Computed formation energy, mean nearest-neighbour distance and Poisson's ratio for a set of crystals of space group P4/mmm

The table lists 13 crystals of space group P4/mmm with their formation energy, mean nearest-neighbour distance and Poisson's ratio, calculated with MACE-MPA-0 in MACE. Values of mean atomic mass follow directly from the chemical formula. These results do not establish that every crystal listed can be made. Some have been described only on paper.

| crystal | formation energy (eV/atom) | mean nearest-neighbour distance (Å) | mean atomic mass (u) | Poisson's ratio |
|---|---|---|---|---|
| TaAlW4Mo2 | 0.04 | 2.7487 | 141.90 | 0.3530 |
| FePdPt2 | -0.18 | 2.7610 | 138.11 | 0.3153 |
| GeSnSeS | -0.27 | 2.8500 | 75.59 | 0.3099 |
| ZrHfN2 | -1.78 | 2.2829 | 74.43 | 0.2981 |
| K6BiAs | -0.30 | 3.6127 | 64.81 | 0.3128 |
| BaZr2PbO6 | -2.96 | 2.2862 | 62.30 | 0.2885 |
| Sc2PBr3 | -1.40 | 2.6639 | 60.10 | 0.2466 |
| BaNbPO2 | -1.96 | 2.3656 | 58.64 | 0.3073 |
| FeCoNi6 | -0.03 | 2.4963 | 58.37 | 0.2888 |
| Fe2CoNi | 0.00 | 2.5122 | 57.33 | 0.3512 |
| HfNbO4 | -3.04 | 2.1893 | 55.90 | 0.3472 |
| BaHfGa2O6 | -2.32 | 2.0753 | 55.13 | 0.3026 |
| ScNbC2 | -0.59 | 2.2716 | 40.47 | 0.2214 |

The mean nearest-neighbour distance of K6BiAs, 3.6127 Å, is the largest mean nearest-neighbour distance in the table. At the other end stands BaHfGa2O6 with 2.0753 Å. The mean atomic mass and the mean nearest-neighbour distance tend to increase together. An exception is ZrHfN2: its mean atomic mass is higher than that of Fe2CoNi (74.43 u against 57.33 u), yet its mean nearest-neighbour distance is smaller (2.2829 Å against 2.5122 Å).